# Table of volume per atom, band gap and density for crystals of space group C222_1

The table lists the volume per atom, band gap and density of 11 crystals of space group C222_1, calculated with PBEsol in CP2K 2026.2. Unlike the other columns, the mean atomic mass is not calculated but taken from the formula.

\begin{tabular}{lrrrr}
\hline
crystal & volume per atom (Å³) & mean atomic mass (u) & band gap (eV) & density (g/cm³) \\
\hline
LaGaSb2 & 27.60 & 113 & 0.00 & 6.80 \\
Ti3Pt3SiGe2 & 17.23 & 100 & 0.93 & 9.66 \\
SnSiO4 & 15.33 & 35 & 2.71 & 3.80 \\
ScGaSb2 & 23.38 & 90 & 0.00 & 6.36 \\
Si3GeC2 & 13.44 & 30 & 0.16 & 3.73 \\
YGaSb2 & 25.24 & 101 & 0.00 & 6.61 \\
AlGaIn3P5 & 23.56 & 60 & 1.00 & 4.20 \\
GePb3C2 & 22.88 & 120 & 0.00 & 8.69 \\
GeSn3C2 & 20.33 & 75 & 0.00 & 6.16 \\
SiGeO4 & 14.20 & 27 & 4.02 & 3.21 \\
AlPO4 & 14.81 & 20 & 5.51 & 2.28 \\
\hline
\end{tabular}

As a tendency, the volume per atom increases with the mean atomic mass. Ti3Pt3SiGe2 and AlGaIn3P5 are one exception to this tendency: Ti3Pt3SiGe2 has the higher mean atomic mass (100 u against 60 u), yet its volume per atom is smaller (17.23 Å³ against 23.56 Å³). With PBEsol, calculated band gaps are usually too small compared with measurement.